**Values of lattice parameters a across crystals of space group P3m1 that contain nitrogen**

This table holds the lattice parameters a for 9 crystals of space group P3m1 that contain nitrogen. None of it is measured: the numbers were computed with PBE+D3(BJ), using the unnamed plane-wave code. Unlike the other columns, the mean atomic mass is simply worked out from the formula.

\begin{tabular}{lrr}
\hline
crystal & a (Å) & mean atomic mass (u) \\
\hline
InB5N6 & 2.55 & 21.08 \\
ScB5N6 & 2.57 & 15.25 \\
Al3B5N8 & 2.63 & 15.44 \\
Sc3B5N8 & 2.66 & 18.81 \\
Al4PN3 & 3.12 & 22.62 \\
Al4AsN3 & 3.13 & 28.11 \\
ZrHfNbN3 & 3.18 & 67.44 \\
SiGePb2N4 & 3.18 & 71.39 \\
Y2Bi2NCl & 3.51 & 107.54 \\
\hline
\end{tabular}

The largest lattice parameter a belongs to Y2Bi2NCl, with 3.51 Å, and the smallest lattice parameter a to InB5N6, with 2.55 Å. The mean atomic mass and the lattice parameter a mostly rise together here, with a few crystals out of step. Take InB5N6 (mean atomic mass 21.08 u, lattice parameter a 2.55 Å) and Al3B5N8 (mean atomic mass 15.44 u, lattice parameter a 2.63 Å). The first has the higher mean atomic mass, but its lattice parameter a is smaller, which goes against the trend. If we take only the 4 crystals that contain boron, the lattice parameter a averages 2.60 Å. Over the remaining crystals it averages 3.22 Å.